### Effective hole mass, effective electron mass and minimum direct gap of crystals of four elements

Data: effective hole mass, effective electron mass and minimum direct gap of 7 crystals of four elements, each value calculated in CP2K with PBE. Before these calculations, the structures were relaxed with r2SCAN.

```
crystal     structure  hole mass (mₑ)  electron mass (mₑ)  minimum direct gap (eV)
TaAu3Te2S2       Cmm2             0.4               0.244                      1.2
YScGaN3            Pm             0.6               0.381                      1.0
NaLaHf2O6       I-42m             1.2               0.950                      4.1
ZrIn2PbO6         R32             1.9               0.848                      2.1
NaSn2BiO6        P4mm             1.9               0.267                      1.8
Hf2TaAlO8         I-4             2.0               1.309                      3.8
BaCaZr2O6        Cmcm             2.3               0.641                      3.6
```

A larger effective electron mass generally goes with a larger minimum direct gap. Compare YScGaN3 with TaAu3Te2S2: the effective electron mass is 0.381 mₑ and 0.244 mₑ, so YScGaN3 has the larger effective electron mass. The minimum direct gap of YScGaN3 (1.0 eV) is nevertheless smaller than that of TaAu3Te2S2 (1.2 eV). The minimum direct gap ranges from 1.0 eV for YScGaN3 to 4.1 eV for NaLaHf2O6.